Logged here are 13 crystals of space group Pmm2 that contain sulfur with their lattice parameter a and Poisson's ratio, computed at the MACE-MPA-0 level using MACE 0.3.16.

```
crystal      a (Å)  Poisson's ratio
Mg6Te2SeS3   4.243           0.3373
CdHgSeS      4.333           0.3626
Zn6Te2SeS3   4.068           0.3144
MgPbSeS      4.280           0.2997
PdPtS2       3.517           0.3896
InCuSO       3.694           0.3700
Zn3CdTe2SeS  4.272           0.3189
Hf2SN        3.143           0.2972
ZnHgSeS      4.069           0.3433
InCuSeS      4.052           0.3408
CdCuSeS      4.029           0.3852
MgCdSeS      4.193           0.3492
Zn4Te2SeS    4.178           0.3032
```

The Poisson's ratio is highest for PdPtS2 (0.3896) and lowest for Hf2SN (0.2972). No obvious pattern links the lattice parameter a of these crystals to their Poisson's ratio. Although the lattice parameter a of Zn6Te2SeS3 (4.068 Å) is close to that of CdCuSeS (4.029 Å), the Poisson's ratio is quite different, 0.3144 for Zn6Te2SeS3 and 0.3852 for CdCuSeS. Splitting the table, the 3 crystals that contain copper average 0.3653 in Poisson's ratio, and the rest average 0.3315.